Computed lattice parameter a, shear modulus and Debye temperature of crystals of space group P-62m

The data cover 7 crystals of space group P-62m. Their lattice parameter a, shear modulus and Debye temperature were computed in the unnamed code at the PBEsol level.

```
crystal	a (Å)	shear modulus (GPa)	elastic Debye temperature (K)
Ti6SiGe2	6.8523	82.6	516.1
Pt6SiGe2	6.6050	46.0	227.8
Pd6SiGe2	6.5873	54.7	316.4
TaNb5N6	5.1208	216.2	714.4
Ta5NbN6	5.1026	225.2	598.7
InAg5	5.0248	26.3	206.4
InPd5	4.8065	54.2	290.6
```

A higher Debye temperature tends to go with a higher shear modulus. The rule does not hold for every pair. TaNb5N6 and Ta5NbN6 form an exception. The Debye temperature of TaNb5N6 is 714.4 K, against 598.7 K for Ta5NbN6. The shear modulus of TaNb5N6 is 216.2 GPa, which is lower than the 225.2 GPa of Ta5NbN6.